**Crystals that contain sulfur: effective hole mass, effective electron mass, formation energy and band gap**

VASP 6.6.1 calculations at the PBEsol level gave the effective hole mass, effective electron mass, formation energy and band gap of the 8 crystals that contain sulfur listed here.

| crystal | hole mass (mₑ) | electron mass (mₑ) | formation energy (eV/atom) | band gap (eV) |
|---|---|---|---|---|
| GaAg2BS4 (I-4) | 0.8 | 0.194 | -0.41 | 1.571 |
| LiS (P6_3/mmc) | 0.8 | 0.523 | -0.97 | 0.979 |
| Li6Sb2Se3S3 (P1) | 1.1 | 0.622 | -0.89 | 1.829 |
| Mg5ZnHg2Te4S4 (P1) | 0.3 | 0.134 | -0.75 | 0.470 |
| ScBiSO2 (Cmcm) | 1.0 | 0.536 | -1.98 | 1.411 |
| ZrS2 (Pca2_1) | 0.4 | 0.820 | -1.53 | 0.825 |
| In2Se2S (P1) | 0.4 | 0.135 | -0.51 | 1.091 |
| Al2AgAuS4 (I-4) | 0.6 | 0.182 | -0.68 | 1.243 |

GaAg2BS4 has the highest formation energy in the table (-0.41 eV/atom), and ScBiSO2 has the lowest (-1.98 eV/atom). The formation energy tends to be lower where the effective electron mass is larger. One exception: GaAg2BS4 has a larger effective electron mass than Mg5ZnHg2Te4S4 (0.194 mₑ against 0.134 mₑ), while its formation energy is higher (-0.41 eV/atom against -0.75 eV/atom).